We run SIESTA 5.4.2 with AM05 on 12 films with (100) faces and report their calculated ionisation energy, band gap and electron affinity in the table. A relaxation with PBE precedes these calculations and fixes the structures.

```
crystal,crystal structure,film,ionisation energy (eV),band gap (eV),electron affinity (eV)
ZnSiO3(100),C2/m,17.8 Å,6.210,1.3,4.9
BaZrS3(100),Pnma,10.8 Å,5.592,0.9,4.7
CsVAs2Te7(100),C2,5.3 Å,4.591,0.3,4.3
In5AsN4(100),Imm2,7.3 Å,4.831,0.5,4.3
CdHg4Se5(100),I-4m2,4.4 Å,5.538,1.6,4.0
Zn4HgTeSe4(100),Imm2,6.3 Å,5.410,1.5,3.9
LiBeAs(100),P4/nmm,5.6 Å,4.239,0.5,3.8
Pb5SeS4(100),Immm,8.6 Å,4.619,1.3,3.4
Mg5TeSe3S(100),Imm2,8.6 Å,5.332,2.2,3.1
ZrO2(100),I4_1/amd,4.0 Å,6.937,3.9,3.1
MgZnO2(100),C2/m,6.4 Å,4.958,2.3,2.7
MgO(100),P4_2/mnm,11.1 Å,5.186,3.0,2.2
```

Where the band gap is larger, the electron affinity is usually smaller. One exception involves ZnSiO3(100) and LiBeAs(100). The band gap of ZnSiO3(100) is larger (1.3 eV against 0.5 eV), but its electron affinity is larger (4.9 eV against 3.8 eV). The 3 crystals that contain arsenic have a mean band gap of 0.4 eV, the others one of 2.0 eV. ZrO2(100) shows the largest band gap in the table (3.9 eV), while CsVAs2Te7(100) shows the smallest (0.3 eV).